### Mercury-doped crystals that contain oxygen: substitution energy and maximum gap near the Fermi level

The substitution energy and maximum gap near the Fermi level of 19 mercury-doped crystals that contain oxygen were calculated with PBEsol. The program was Quantum ESPRESSO. The results are in the table.

```
crystal,crystal structure,defect,substitution energy (eV),max. gap near the Fermi level (eV)
GaInO3,R32,"Hg-doped, cell of 40 atoms",5.43,0.90
NaLaO2,R-3m,"Hg-doped, cell of 28 atoms",2.88,2.09
LiGeBO4,I-4,"Hg-doped, −1.2% biaxial strain in the (001) plane, cell of 56 atoms",6.38,3.10
LaAlO3,I4/mcm,"Hg-doped, cell of 40 atoms",10.65,3.08
AlGaIn2O6,R3,"Hg-doped, cell of 40 atoms",5.87,1.29
Li7NbO6,R3,"Hg-doped, cell of 28 atoms",5.50,1.82
Al3GaO6,R3,"Hg-doped, cell of 40 atoms",6.52,3.31
Li2WSnO6,R3,"Hg-doped, cell of 40 atoms",5.29,2.48
LiNbO3,R3c,"Hg-doped, cell of 40 atoms",5.57,2.73
SrLaAlO4,I4mm,"Hg-doped, cell of 35 atoms",10.14,2.22
AlInCu2O4,R-3m,"Hg-doped, cell of 32 atoms",4.04,0.43
Al2AsPO8,I-4,"Hg-doped, cell of 24 atoms",8.85,2.90
AlCuSi2O6,C2/c,"Hg-doped, cell of 40 atoms",7.26,1.89
AlGaO3,R3c,"Hg-doped, cell of 40 atoms",6.29,2.74
ScGa2InO6,R3,"Hg-doped, cell of 40 atoms",4.72,2.16
NaAgH2O2,P2_12_12,"Hg-doped, cell of 36 atoms",0.45,0.43
Li2TaNbO6,R3,"Hg-doped, cell of 40 atoms",5.66,2.87
Na3AgO,Pm-3m,"Hg-doped, cell of 35 atoms",-0.65,0.32
LiTaO3,R3c,"Hg-doped, cell of 40 atoms",5.85,2.80
```

Sort the crystals by substitution energy. The maximum gap near the Fermi level then mostly grows as well. So a higher substitution energy tends to mean a larger maximum gap near the Fermi level. The trend has exceptions. One is Hg-doped AlGaIn2O6. Its substitution energy is 5.87 eV, above the 5.29 eV of Hg-doped Li2WSnO6. But its maximum gap near the Fermi level, 1.29 eV, is smaller than the 2.48 eV of Hg-doped Li2WSnO6. The defects are neutral. Their energies are for atoms exchanged with the pure elements.